# Crystals that contain mercury: density and volume per atom

The table below lists density and volume per atom for 14 crystals that contain mercury, calculated with PBE in the unnamed code. The average atomic mass column is taken from the chemical formula, not computed.

| crystal | density (g/cm³) | volume per atom (Å³) | mean atomic mass (u) |
|---|---|---|---|
| HgTe (P6_3/mmc) | 7.25 | 37.6 | 164.1 |
| HgSb2 (I4/mmm) | 6.67 | 36.9 | 148.0 |
| Cd3HgTe4 (I-42m) | 5.98 | 36.4 | 131.0 |
| HgSe (zinc blende) | 7.57 | 30.7 | 139.8 |
| CdHg2Te3 (I4/mmm) | 8.57 | 28.9 | 149.4 |
| Hg2Se (R-3m) | 10.04 | 26.5 | 160.1 |
| Cd2HgS3 (I-4m2) | 5.49 | 26.3 | 86.9 |
| Hg3W (Im-3m) | 13.72 | 23.8 | 196.4 |
| Cd5HgS6 (P2) | 5.67 | 23.3 | 79.6 |
| LiHgS (P4/mmm) | 5.86 | 22.6 | 79.9 |
| Be2Hg (I4_1/amd) | 6.45 | 18.8 | 72.9 |
| HgO (zinc blende) | 9.71 | 18.5 | 108.3 |
| HgH (WC type) | 11.41 | 14.7 | 100.8 |
| NaBe6Hg (Fm-3m) | 4.88 | 11.8 | 34.7 |

The largest volume per atom in the table belongs to HgTe (37.6 Å³), the smallest to NaBe6Hg (11.8 Å³). Volume per atom tends to follow mean atomic mass: the entries with a higher mean atomic mass mostly show a larger volume per atom. Hg3W and Cd3HgTe4 do not fit the tendency. The mean atomic mass of Hg3W is higher (196.4 u against 131.0 u), while its volume per atom is smaller (23.8 Å³ against 36.4 Å³). Another case of this kind concerns HgO and Cd5HgS6. Of the two, HgO has the higher mean atomic mass, 108.3 u as opposed to 79.6 u, whereas its volume per atom is smaller: 18.5 Å³ against 23.3 Å³ for Cd5HgS6. The 3 crystals that contain tellurium have a mean volume per atom of 34.3 Å³, the rest a mean of 23.1 Å³.